Crystals of three elements: densities of states near the Fermi level

The table lists densities of states near the Fermi level for 13 crystals of three elements, calculated with optB86b-vdW in VASP 6.6.1. Structures: relaxed with r2SCAN prior to the calculations reported here. The mean atomic mass derives from the composition alone and was not part of the calculations.

| crystal | DOS within 0.2 eV of the Fermi level (states/eV per atom) | mean atomic mass (u) |
|---|---|---|
| TaNbP2 (R-3m) | 0.75 | 84 |
| LiAuSn2 (P-3m1) | 0.36 | 110 |
| HfNiSi2 (Pmn2_1) | 0.28 | 73 |
| Pd2Pt4Ge3 (Amm2) | 0.24 | 135 |
| BaZn2P2 (I4/mmm) | 0.04 | 66 |
| V3GeN (Cmcm) | 0.78 | 48 |
| Ti3Ta3Si4 (Amm2) | 0.34 | 80 |
| HfTi3N4 (R-3m) | 0.39 | 47 |
| CoNiSi2 (Pmn2_1) | 0.33 | 43 |
| NiPdSi2 (Pmn2_1) | 0.30 | 55 |
| TiNiSi2 (Pmn2_1) | 0.38 | 41 |
| Sr2VO4 (I4/mmm) | 0.33 | 41 |
| SrRuO3 (I4/mcm) | 0.51 | 47 |

No clear relation between density of states near the Fermi level and mean atomic mass is seen in this table. BaZn2P2 has the lowest density of states near the Fermi level in the table, at 0.04 states/eV per atom. The highest density of states near the Fermi level, 0.78 states/eV per atom, is found for V3GeN.